# Films that contain strontium: electron affinity, surface energy and ionisation energy

For 15 films that contain strontium, PBE calculations in GPAW 26.7.0 yield the electron affinity, surface energy and ionisation energy shown in the table.

```
crystal         crystal structure    film  electron affinity (eV)  surface energy (J/m²)  ionisation energy (eV)
SrClF(100)                 P4/nmm   4.2 Å                   2.114                  0.217                   7.748
SrMoO4(001)                I4_1/a   9.1 Å                   3.598                  0.380                   7.194
Sr2TiSnO6(100)               I4/m  11.3 Å                   3.500                  0.956                   6.201
Sr2HfSnO6(100)               I4/m  11.5 Å                   3.334                  1.125                   6.002
Sr2ZrHfO6(001)             P2_1/c  11.7 Å                   2.080                  1.159                   5.746
SrTe2(001)                   Pa-3  11.9 Å                   3.435                  0.226                   4.896
SrSnSe2(11-20)               R-3m   4.4 Å                   2.408                  0.269                   4.461
Sr2MgB2O6(100)               C2/m   4.0 Å                   1.507                  0.945                   4.070
Sr2RuMoO6(100)               I4/m  11.2 Å                   3.832                  1.135                   4.024
SrZnPF(100)                P4/nmm   6.1 Å                   3.060                  0.739                   3.822
SrMg2N2(11-20)              P-3m1   5.5 Å                   3.167                  1.387                   3.277
BaSrO2(110)                P4/mmm   8.2 Å                   1.197                  0.362                   3.051
SrLaI4(001)                  C2/c   6.2 Å                   2.582                  0.210                   2.952
Sr2Si(010)                   Pnma  10.3 Å                   2.479                  0.581                   2.589
Ba3SrBi2(100)                Immm  10.6 Å                   2.251                  0.331                   2.422
```

SrMg2N2(11-20) tops the table in surface energy with 1.387 J/m². SrLaI4(001) sits at the bottom with 0.210 J/m². The table shows no clear relation between the surface energy and the electron affinity. Averaged over the 7 crystals that contain oxygen, the surface energy is 0.866 J/m². The other crystals average 0.495 J/m².